### Crystals of space group P-3m1 that contain oxygen: band gap and volume per atom

The band gap and volume per atom listed here for 15 crystals of space group P-3m1 that contain oxygen are calculated values. We obtained them with PBEsol in SIESTA.

| crystal | band gap (eV) | volume per atom (Å³) |
|---|---|---|
| SnSiO4 | 1.23 | 22.55 |
| HfSiO4 | 4.29 | 22.52 |
| Ba2SrO3 | 2.27 | 19.53 |
| SiGeO4 | 3.28 | 19.35 |
| SrLa2Sn3O9 | 0.00 | 14.87 |
| CrAg2O2 | 0.00 | 12.78 |
| Li2Ag4O3 | 0.00 | 12.58 |
| Lu2O3 | 3.77 | 12.57 |
| In2O3 | 0.51 | 12.55 |
| MgHg2O3 | 0.00 | 12.51 |
| AlInCu2O4 | 0.61 | 11.92 |
| Zr2NbO6 | 0.00 | 10.69 |
| Zr2TiO6 | 1.93 | 10.34 |
| NaLiTa2O4 | 1.65 | 10.13 |
| Mg2ZnO3 | 3.06 | 9.56 |

Lu2O3 (12.57 Å³) and MgHg2O3 (12.51 Å³) are close in volume per atom, but their band gaps differ clearly, at 3.77 eV and 0.00 eV. Within this set, there is no clear link between volume per atom and band gap.